Films that contain tantalum and their surface energy and mean nearest-neighbour distance

For 9 films that contain tantalum, the table gives surface energy and mean nearest-neighbour distance. The values come from PET-OMAD-S calculations run in UPET 0.3.1.

| crystal | crystal structure | film | surface energy (J/m²) | mean nearest-neighbour distance (Å) |
|---|---|---|---|---|
| TaNbGa6(010) | C2/m | 9.6 Å | 1.50 | 2.6159 |
| TaWSi2Ge2(100) | C2/m | 12.3 Å | 1.78 | 2.6202 |
| Ta2CN(11-20) | P3m1 | 9.7 Å | 1.80 | 2.0167 |
| Hf2Ta3(100) | C2/m | 6.9 Å | 1.89 | 2.7608 |
| Ta2AsP(010) | Imm2 | 3.4 Å | 2.08 | 2.4397 |
| Ta2Nb2BC(10-10) | P-3m1 | 5.4 Å | 2.48 | 2.2293 |
| TaNbCN(11-20) | R-3m | 7.8 Å | 2.97 | 2.1171 |
| TaW2Mo(010) | Cmm2 | 9.0 Å | 3.14 | 2.6876 |
| Ta2WCN2(010) | Amm2 | 13.8 Å | 3.27 | 2.0242 |

Sorting the table by mean nearest-neighbour distance leaves the surface energy without any clear pattern.